On the band gaps of crystals that contain silver

In the table that follows, 9 crystals that contain silver are listed together with their band gaps. These values were not measured but calculated, with PBE+U in GPAW. Before these calculations, the structures had been relaxed with a different method, PBE. The mean atomic mass was derived from the formula of each crystal rather than from the calculations.

| crystal | structure | mean atomic mass (u) | band gap (eV) |
|---|---|---|---|
| K3Cr2AgO8 | P-3m1 | 32.7 | 2.553 |
| RbK2Cr2AgO8 | P-3m1 | 36.0 | 2.582 |
| K3AgSe2O8 | P-3m1 | 36.5 | 2.092 |
| Rb2KCr2AgO8 | P-3m1 | 39.3 | 2.671 |
| Cr2AgBiO8 | I-4 | 45.7 | 1.525 |
| CrAgMoBiO8 | I-4 | 49.4 | 1.559 |
| TaNbAg2O6 | R3 | 58.6 | 1.994 |
| Ag2ReMoO6 | R-3 | 59.4 | 0.000 |
| Rb3K3Ag2O2 | P-4m2 | 62.1 | 0.216 |

The band gap and the mean atomic mass largely ran against each other: a larger band gap usually came with a lower mean atomic mass. An exception was found in Rb2KCr2AgO8 and K3Cr2AgO8. Although the band gap was larger for Rb2KCr2AgO8 (2.671 eV) than for K3Cr2AgO8 (2.553 eV), the mean atomic mass of Rb2KCr2AgO8 was higher: 39.3 u against 32.7 u.